**A table of Poisson's ratio and estimated Vickers hardness for crystals of space group P3m1 that contain carbon**

Below are 14 crystals of space group P3m1 that contain carbon with their Poisson's ratio and estimated Vickers hardness, each calculated with MACE-MPA-0 using MACE 0.3.16.

```
crystal      Poisson's ratio  estimated Vickers hardness (GPa)
GeSiC2                 0.209                              18.8
Si7SnC8                0.221                              21.2
Si5SnC6                0.227                              20.0
Si7GeSnC7              0.273                              13.0
Ge11C                  0.273                               5.5
Si5GeSnC5              0.278                              11.3
Ge2SnC3                0.286                              10.3
Ge5Sn2C                0.291                               4.7
Si3Ge2SnC2             0.316                               6.0
Si4GeC                 0.324                               5.1
Ge3Sn2C                0.336                               3.5
GeSn2C                 0.337                               3.6
Si3Ge2Sn2C3            0.343                               5.5
GeSn3C2                0.375                               3.3
```

- In general, crystals with a higher Poisson's ratio have a lower estimated Vickers hardness, although the relation is only approximate.
- The trend does not hold for Ge2SnC3 and Ge11C. With 0.286 against 0.273, Ge2SnC3 has the higher Poisson's ratio, and still its estimated Vickers hardness, at 10.3 GPa, is higher than that of Ge11C, at 5.5 GPa.
- The Poisson's ratio is highest for GeSn3C2, with 0.375, and lowest for GeSiC2, with 0.209.